For 10 crystals that contain silicon, we report the minimum direct gap and maximum zone-centre phonon frequency without LO shift as obtained from calculations with AM05, run in SIESTA.

| crystal | structure | minimum direct gap (eV) | max. phonon at Γ, no LO shift (cm⁻¹) |
|---|---|---|---|
| SiCO4 | F-43m | 6.16 | 1288.28 |
| TiSiO4 | F-43m | 4.35 | 1062.17 |
| Mg2TiSiO6 | Cm | 3.82 | 975.10 |
| TiSiO4 | I-4m2 | 2.37 | 802.68 |
| MgSiN2 | R3m | 1.45 | 1045.21 |
| TiSiC2 | P6_3mc | 1.20 | 802.41 |
| VCoSi | half-Heusler | 1.04 | 382.05 |
| ZnSiN2 | R3m | 0.78 | 1005.16 |
| Si5Ge | I-4m2 | 0.56 | 504.22 |
| ZrHfTiSiS8 | I-4 | 0.53 | 492.84 |

Among the crystals listed, the largest minimum direct gap belongs to SiCO4 (6.16 eV) and the smallest minimum direct gap to ZrHfTiSiS8 (0.53 eV). In general, the minimum direct gap follows the maximum zone-centre phonon frequency without LO shift: where the maximum zone-centre phonon frequency without LO shift is higher, the minimum direct gap is usually larger too. An example that runs the other way is MgSiN2, whose maximum zone-centre phonon frequency without LO shift of 1045.21 cm⁻¹ is higher than the 975.10 cm⁻¹ of Mg2TiSiO6, while its minimum direct gap, 1.45 eV, is smaller than the 3.82 eV found for Mg2TiSiO6.